Reading a table of point defects in crystals that contain germanium: maximum gap near the Fermi level and maximum atomic spin moment

We begin with a table of 9 point defects in crystals that contain germanium, giving the maximum gap near the Fermi level and maximum atomic spin moment of each as calculated with HSE06 in the program VASP. All geometries were taken from earlier relaxations with PBE.

| crystal | crystal structure | defect | max. gap near the Fermi level (eV) | max. spin moment of an atom (μB) |
|---|---|---|---|---|
| GeSeS | – | S vacancy, sheet, cell of 35 atoms | 0.506 | 0.000 |
| Ge4Se3S | – | Sb-doped, sheet, cell of 32 atoms | 0.997 | 0.128 |
| GeSe2 | I-42d | Cl-doped, cell of 24 atoms | 1.192 | 0.130 |
| Si3Ge3N8 | C2 | N vacancy (site 4 of 4), cell of 27 atoms | 1.195 | 0.244 |
| Si2GeN4 | Pm | S-doped, cell of 28 atoms | 1.653 | 0.235 |
| Ge3N4 | Fd-3m | In-doped, cell of 28 atoms | 2.206 | 0.171 |
| Mg2GeSnO6 | R3 | Sb-doped, cell of 40 atoms | 2.330 | 0.248 |
| Zr3GeO8 | I-42m | Zr vacancy (8-fold site), cell of 23 atoms | 3.858 | 0.637 |
| Si2GeO6 | C2 | 25% Al | 4.806 | 0.246 |

Crystals with a larger maximum atomic spin moment tend, on the whole, to have a larger maximum gap near the Fermi level as well. Compare the N vacancy in Si3Ge3N8 with In-doped Ge3N4. The maximum atomic spin moment of the N vacancy in Si3Ge3N8 is larger (0.244 μB against 0.171 μB), while its maximum gap near the Fermi level is smaller (1.195 eV against 2.206 eV).